# Computed formation energy, band gap and effective electron mass of crystals that contain magnesium

We calculated the formation energy, band gap and effective electron mass of 7 crystals that contain magnesium with PBE, using GPAW, and collected the results in the table below. The mean atomic mass needs no calculation of this kind, since the formula fixes it.

| crystal | structure | formation energy (eV/atom) | band gap (eV) | mean atomic mass (u) | electron mass (mₑ) |
|---|---|---|---|---|---|
| BaSrMg4Bi4 | P-3m1 | −0.619 | 0.48 | 115.8 | 0.040 |
| MgTe | zinc blende | −0.879 | 2.35 | 76.0 | 0.172 |
| CaMgCdS3 | P-62m | −1.233 | 1.60 | 45.5 | 0.261 |
| MgZn6CdO8 | Imm2 | −1.483 | 0.87 | 41.1 | 0.172 |
| MgGeO2 | P3m1 | −1.632 | 1.45 | 32.2 | 0.687 |
| Mg2SiSnO6 | Cm | −2.203 | 2.45 | 29.1 | 0.337 |
| Mg4ScNbO8 | I-4 | −2.728 | 3.56 | 25.9 | 0.660 |

On the whole, the formation energy goes down as the effective electron mass goes up: where the effective electron mass is larger, the formation energy is mostly lower. One exception is CaMgCdS3 compared with MgZn6CdO8: CaMgCdS3 has the larger effective electron mass of the two (0.261 mₑ against 0.172 mₑ), yet its formation energy is higher (−1.233 eV/atom against −1.483 eV/atom). Looking at the effective electron mass, MgGeO2 comes out on top with 0.687 mₑ, and BaSrMg4Bi4 comes last with 0.040 mₑ.